Each of the 16 point defects in crystals that contain carbon in the table has its distance to the site's neighbours and change in volume per atom listed, as calculated with MACE-MPA-0 in MACE.

| crystal | crystal structure | defect | mean distance to neighbours (Å) | change in volume (%) |
|---|---|---|---|---|
| NbSi6C7 | R3m | 16.7% P | 1.8772 | -1.562 |
| Zr5CN4 | R-3m | 20% Hf | 2.2862 | -1.028 |
| TiNb2C3 | P-3m1 | 16.7% N | 2.2447 | -0.850 |
| ZrNb3Si2C6 | P3m1 | N-doped, cell of 36 atoms | 2.0103 | -0.764 |
| Zr3C2 | R-3c | 8.33% Hf | 2.2909 | -0.348 |
| Pt2Si3Sn2C3 | P3m1 | N-doped, cell of 40 atoms | 1.7831 | -0.307 |
| Si5GeC4 | Cm | N-doped, cell of 30 atoms | 1.9959 | -0.031 |
| Al2Mo4CN | P-3m1 | 25% Zn | 2.8773 | 0.021 |
| Re2C | P6_3/mmc | Ag-doped, cell of 24 atoms | 2.3268 | 0.258 |
| Si3Ge2C | Cm | 8.33% B | 2.0278 | 0.315 |
| HfTiSiC | Pm | Ga-doped, cell of 32 atoms | 2.6189 | 0.516 |
| Si4GeC3 | Pm | 16.7% B | 1.9629 | 0.970 |
| Ti3Nb3Al2C4 | P3m1 | 11.1% Sc | 2.2160 | 1.004 |
| TaSi3C4 | P3m1 | Mo-doped, cell of 32 atoms | 2.0296 | 1.271 |
| Si5SnC6 | Cm | In-doped, cell of 36 atoms | 2.1927 | 2.441 |
| HfTi2CN2 | I4/mmm | Pb-doped, cell of 30 atoms | 2.3780 | 4.024 |

No crystal here exceeds the distance to the site's neighbours of Al2Mo4CN with 25% Zn, which is 2.8773 Å, and none falls below that of N-doped Pt2Si3Sn2C3, which is 1.7831 Å. For these crystals, the change in volume per atom and the distance to the site's neighbours show no evident connection. For the 3 crystals that contain nitrogen, the mean distance to the site's neighbours is 2.5138 Å. For all other crystals it is 2.1213 Å.